## A table of effective electron mass, mean nearest-neighbour distance, minimum direct gap and effective hole mass for crystals that contain silver

For 9 crystals that contain silver, the table gives the effective electron mass, mean nearest-neighbour distance, minimum direct gap and effective hole mass. These are calculated values, obtained with PBE in VASP.

| crystal | electron mass (mₑ) | mean nearest-neighbour distance (Å) | minimum direct gap (eV) | hole mass (mₑ) |
|---|---|---|---|---|
| AlAgSeS (Cc) | 0.2 | 2.3845 | 1.456 | 0.50 |
| Cs2AgSbI6 (Fm-3m) | 0.2 | 3.2774 | 1.370 | 0.33 |
| SrZrAg2Se4 (Cmm2) | 0.4 | 2.6904 | 1.173 | 0.54 |
| LiAgCl2 (R-3m) | 0.4 | 2.6640 | 2.889 | 1.08 |
| Ag2HBr (P4/nmm) | 0.5 | 2.0466 | 1.254 | 0.57 |
| TlAg2AsO4 (I-42m) | 0.6 | 2.0464 | 1.703 | 1.41 |
| LaAgTe2 (R-3m) | 0.6 | 3.1446 | 1.633 | 0.48 |
| Li4InAg3S4 (P-43m) | 0.7 | 2.6209 | 1.127 | 1.24 |
| LiAgCO3 (Pm) | 0.7 | 1.5432 | 2.535 | 1.16 |

On the whole, a larger effective hole mass goes with a smaller mean nearest-neighbour distance, but not in every case. The trend does not hold for LiAgCl2 and AlAgSeS. With 1.08 mₑ against 0.50 mₑ, LiAgCl2 has the larger effective hole mass, and still its mean nearest-neighbour distance, at 2.6640 Å, is larger than that of AlAgSeS, at 2.3845 Å. Of all the crystals listed, Cs2AgSbI6 has the largest mean nearest-neighbour distance (3.2774 Å) and LiAgCO3 the smallest (1.5432 Å).